Crystals that contain antimony: effective hole mass, effective electron mass, formation energy and band gap

This table holds calculated effective hole mass, effective electron mass, formation energy and band gap for 13 crystals that contain antimony. The method is LDA, and the program is GPAW.

\begin{tabular}{lrrrr}
\hline
crystal & hole mass (mₑ) & electron mass (mₑ) & formation energy (eV/atom) & band gap (eV) \\
\hline
TaSbO5 (Pm) & 1.92 & 0.51 & -2.374 & 1.4 \\
TaFeSb (half-Heusler) & 0.90 & 0.33 & -0.445 & 0.9 \\
TiRhSb (half-Heusler) & 0.69 & 0.61 & -0.857 & 0.7 \\
Cs2Cd2Sb2SeS5 (Cm) & 0.61 & 0.30 & -0.728 & 1.1 \\
Al2SbAs (Pmn2\_1) & 0.33 & 0.35 & -0.292 & 0.8 \\
HfIrSb (half-Heusler) & 0.31 & 0.24 & -0.927 & 1.2 \\
Al6SbAs5 (P3m1) & 0.28 & 0.31 & -0.396 & 0.5 \\
B4SbAsP2 (Pmm2) & 0.27 & 0.30 & -0.068 & 0.6 \\
CaMg2Sb2 (P-3m1) & 0.21 & 0.30 & -0.766 & 0.6 \\
Al3GaSbAs3 (Cm) & 0.18 & 0.28 & -0.349 & 0.9 \\
Al3GaSb4 (P-43m) & 0.14 & 0.11 & -0.150 & 0.5 \\
Al2InSb2As (Imm2) & 0.13 & 0.07 & -0.184 & 0.6 \\
GaAlSb2 (Cm) & 0.12 & 0.07 & -0.136 & 0.3 \\
\hline
\end{tabular}

Crystals with a larger effective hole mass mostly have a larger effective electron mass too. CaMg2Sb2 and HfIrSb are one counterexample. The effective hole mass of HfIrSb (0.31 mₑ) is larger than that of CaMg2Sb2 (0.21 mₑ), but the effective electron mass of HfIrSb (0.24 mₑ) is smaller than that of CaMg2Sb2 (0.30 mₑ). The 3 crystals that contain gallium have a mean effective electron mass of 0.15 mₑ. The others average 0.33 mₑ.